For 12 crystals of space group C2/c, we calculated band gap on the k-point mesh and maximum atomic spin moment with PBE+U, using VASP 6.6.1. The results are given in the following table. Gaps under 0.1 eV are given as zero. Only the mean atomic mass is not a calculated quantity here. It is fixed by the formula.

```
crystal      gap on the k-point mesh (eV)  max. spin moment of an atom (μB)  mean atomic mass (u)
TaFePbO5                              2.4                               4.2                 65.50
MnCoBi2O6                             0.9                               3.3                 62.78
V2TlPbF9                              2.0                               1.9                 52.65
Rb3FeSn2O7                            2.1                               4.2                 50.90
Sr3LaVO6                              1.9                               1.8                 49.88
Sr3MgCrO6                             1.4                               2.1                 39.56
Sr3NiSi2O8                            4.2                               1.8                 36.12
Fe2AsO5                               1.7                               4.3                 33.33
CrFeAsO5                              2.0                               3.8                 32.84
FeAgSi2O6                             1.9                               4.3                 31.59
Na4Li2Co3O6                           1.2                               2.6                 25.24
Li2CrF5                               3.5                               2.9                 20.11
```

Of all entries, MnCoBi2O6 shows the smallest band gap on the k-point mesh, 0.9 eV, and Sr3NiSi2O8 the largest, 4.2 eV. No clear connection between the maximum atomic spin moment and the band gap on the k-point mesh can be seen in these data.